Single layers that contain sulfur and their calculated mean nearest-neighbour distance and band gap

The following table summarises the mean nearest-neighbour distance and band gap of 11 single layers that contain sulfur, each calculated with r2SCAN+D3(BJ) as implemented in the unnamed plane-wave code.

| crystal | mean nearest-neighbour distance (Å) | band gap (eV) |
|---|---|---|
| ZnGa2S4 | 2.271 | 1.77 |
| ZrHf2Te2S4 | 2.617 | 0.83 |
| TiS3 | 2.242 | 0.53 |
| Hf3SnSe2S6 | 2.568 | 0.33 |
| NbPt2Se3S3 | 2.465 | 0.00 |
| TaWMoS6 | 2.411 | 0.00 |
| TiS5 | 2.251 | 0.00 |
| Sn4Te3Se2S3 | 2.689 | 0.00 |
| VS2 | 2.339 | 0.00 |
| NbS2 | 2.476 | 0.00 |
| TaS2 | 2.467 | 0.00 |

Among the crystals in the table, Sn4Te3Se2S3 has the largest mean nearest-neighbour distance (2.689 Å) and TiS3 has the smallest mean nearest-neighbour distance (2.242 Å). No clear trend links the mean nearest-neighbour distance to the band gap in this table.